Iridium vacancies: calculated maximum shift of a host atom, defect formation energy and outward shift of the neighbours

Here we look at 10 iridium vacancies. Their maximum shift of a host atom, defect formation energy and outward shift of the neighbours, given in the table, come from calculations with PBEsol carried out in the unnamed code.

```
crystal      crystal structure                                      defect  max. shift of a host atom (Å)  defect formation energy (eV)  mean outward shift of neighbours (Å)
Pt7Ir                     Cmmm                Ir vacancy, cell of 31 atoms                            0.1                           0.9                                 -0.03
IrMo                      R-3m                Ir vacancy, cell of 31 atoms                            0.0                           3.5                                 -0.01
Sr3Ir2O7                  Ccce                Ir vacancy, cell of 47 atoms                            0.7                           1.1                                  0.05
IrBiO4                    C2/c                Ir vacancy, cell of 35 atoms                            0.4                           5.4                                  0.16
VIr3                    I4/mmm  Ir vacancy (site 1 of 2), cell of 31 atoms                            0.1                           3.2                                 -0.03
RhIrO4                    Cmmm                Ir vacancy, cell of 23 atoms                            0.1                           4.4                                  0.09
Zr2PtIr3Si4              P-4m2  Ir vacancy (5-fold site), cell of 39 atoms                            0.3                           2.3                                 -0.25
K4IrO4                    I4/m                Ir vacancy, cell of 35 atoms                            0.7                           5.7                                  0.72
Al4CuIr                   I422                Ir vacancy, cell of 23 atoms                            0.1                           2.7                                 -0.06
La2CuIr4Si3              P-4m2  Ir vacancy (site 1 of 3), cell of 29 atoms                            0.1                           2.8                                 -0.09
```

Of all the crystals in the table, the Ir vacancy in K4IrO4 has the highest defect formation energy, 5.7 eV, and the Ir vacancy in Pt7Ir the lowest, 0.9 eV. If we order the crystals by outward shift of the neighbours, the defect formation energy mostly increases along the list, so a larger outward shift of the neighbours tends to come with a higher defect formation energy. The Ir vacancy in Sr3Ir2O7 and the Ir vacancy in La2CuIr4Si3 go against this tendency. The Ir vacancy in Sr3Ir2O7 has the larger outward shift of the neighbours (0.05 Å against -0.09 Å), yet its defect formation energy is lower: 1.1 eV against 2.8 eV. If we split the table, the 4 crystals that contain oxygen come to a mean defect formation energy of 4.2 eV, and the remaining ones to 2.6 eV. In what follows the defects are neutral, and the energies assume that atoms are exchanged with the pure elements.